Here are 6 sheets that contain bromine, each with its electron affinity and band gap. None of these numbers is measured. They come from r2SCAN+D3(BJ) calculations that I ran in GPAW 26.7.0.

\begin{tabular}{lrrr}
\hline
crystal & form & electron affinity (eV) & band gap (eV) \\
\hline
CdBr2 & 5 layers & 4.0 & 3.6 \\
InBr3 & 2 layers & 4.2 & 3.4 \\
NbS2Br2 & 2 layers & 4.0 & 1.8 \\
MoTe4Br & 2 layers & 4.0 & 1.2 \\
NbSeSBr2 & single layer & 4.3 & 1.5 \\
AuBr & 2 layers & 3.6 & 2.0 \\
\hline
\end{tabular}

If I sort the table by electron affinity, NbSeSBr2 comes out on top at 4.3 eV and AuBr at the bottom at 3.6 eV. There is no obvious pattern connecting the band gap with the electron affinity in this set.